I calculated the lattice parameter c, lattice parameter b and Fermi velocity for 6 crystals of space group Amm2 that contain indium with PBEsol, using VASP 6.6.1, and list the results below.

| crystal | c (Å) | b (Å) | mean Fermi velocity (×10⁵ m/s) |
|---|---|---|---|
| Ca2InSb | 11.6126 | 4.635 | 3.6 |
| InCuSn | 12.3497 | 3.343 | 11.0 |
| La2InSi | 11.6153 | 4.597 | 2.3 |
| InAgSn | 12.9139 | 3.470 | 11.1 |
| Ca2GaIn | 11.8295 | 3.907 | 5.7 |
| Ca2InAg | 11.5842 | 3.887 | 3.9 |

On the whole, the Fermi velocity falls as the lattice parameter b rises, though not for every pair. Ca2InSb goes against this. Its lattice parameter b is larger than that of La2InSi (4.635 Å against 4.597 Å), yet its Fermi velocity is higher (3.6 ×10⁵ m/s against 2.3 ×10⁵ m/s).